**Maximum atomic spin moment and formation energy calculated for crystals of four elements**

For 10 crystals of four elements, the maximum atomic spin moment and formation energy are given in the following table. The values were obtained from calculations with PBE+U in VASP 6.6.1. It should be kept in mind that the mean atomic mass follows from the formula and is not a result of the calculations. Calculations of this kind do not show whether all of these crystals can be made. Some of them exist only on paper.

| crystal | max. spin moment of an atom (μB) | mean atomic mass (u) | formation energy (eV/atom) |
|---|---|---|---|
| Sr2FeCoF9 (P2_1) | 4.4 | 35.5 | −3.31 |
| Sr3ScCrO6 (R-3c) | 2.9 | 41.4 | −3.19 |
| LaYFe2O6 (Pmc2_1) | 4.2 | 43.5 | −2.87 |
| NaVCoF6 (P321) | 2.8 | 27.4 | −2.87 |
| K2CoP2O7 (P-42_1m) | 2.7 | 25.9 | −2.53 |
| BaCr2Ga2O7 (C2/c) | 2.9 | 41.1 | −2.32 |
| Mn2Ag2Si2O7 (Ama2) | 4.6 | 38.0 | −2.17 |
| KMn4O5F (P-4m2) | 4.2 | 32.5 | −1.86 |
| Eu2Al6AgSi4 (R-3m) | 6.7 | 52.8 | −0.24 |
| GdNiCu8Ge2 (I4_1/amd) | 6.9 | 72.5 | −0.16 |

- The smallest maximum atomic spin moment in this set, 2.7 μB, belongs to K2CoP2O7, and the largest maximum atomic spin moment, 6.9 μB, belongs to GdNiCu8Ge2.
- In general, the maximum atomic spin moment tends to be larger where the mean atomic mass is higher. This is a tendency, not a strict rule.
- Not all crystals follow the trend, as Sr3ScCrO6 and Sr2FeCoF9 show. The mean atomic mass is higher for Sr3ScCrO6 (41.4 u versus 35.5 u), but the maximum atomic spin moment of Sr3ScCrO6, 2.9 μB, is smaller than that of Sr2FeCoF9, 4.4 μB.
- When the mean maximum atomic spin moment is taken separately, 3.6 μB is obtained for the 6 crystals that contain oxygen and 5.2 μB for the others.